Point defects in crystals that contain carbon: change in volume per atom and maximum gap near the Fermi level

We calculated change in volume per atom and maximum gap near the Fermi level for 12 point defects in crystals that contain carbon with r2SCAN, using VASP, and put the results in the table below.

| crystal | crystal structure | defect | change in volume (%) | max. gap near the Fermi level (eV) |
|---|---|---|---|---|
| NiCO3 | R-3c | Cr-doped, cell of 40 atoms | 1.224 | 2.239 |
| SiC | P6_3mc | 5.56% N | −0.656 | 2.115 |
| Al4C3 | R-3m | Cd-doped, cell of 28 atoms | 2.715 | 2.289 |
| MgCdC2O6 | R-3 | Ca-doped, cell of 40 atoms | 3.998 | 4.227 |
| SiC2N4 | Pn-3m | Ge-doped, cell of 56 atoms | −2.994 | 3.052 |
| CdCN2 | R-3m | 25% Ga | −4.194 | 1.111 |
| GeC | P3m1 | Ga-doped, cell of 30 atoms | 0.325 | 2.030 |
| TiSiC2 | P3m1 | 6.25% B | 1.261 | 0.539 |
| Na2PdC2 | P-3m1 | Ag-doped, cell of 30 atoms | 0.282 | 0.876 |
| SnC | P6_3mc | P-doped, cell of 32 atoms | 3.708 | 0.676 |
| K2PtC2 | P-3m1 | Co-doped, cell of 30 atoms | −0.248 | 0.903 |
| CO2 | P4_12_12 | 25% Sb | 31.350 | 2.916 |

The largest change in volume per atom in the table belongs to CO2 with 25% Sb, at 31.350 %, and the smallest to CdCN2 with 25% Ga, at −4.194 %. As far as this table goes, change in volume per atom and maximum gap near the Fermi level look unrelated. Of the crystals listed, 3 contain oxygen. Their change in volume per atom averages 12.191 %, against 0.022 % for the remaining ones.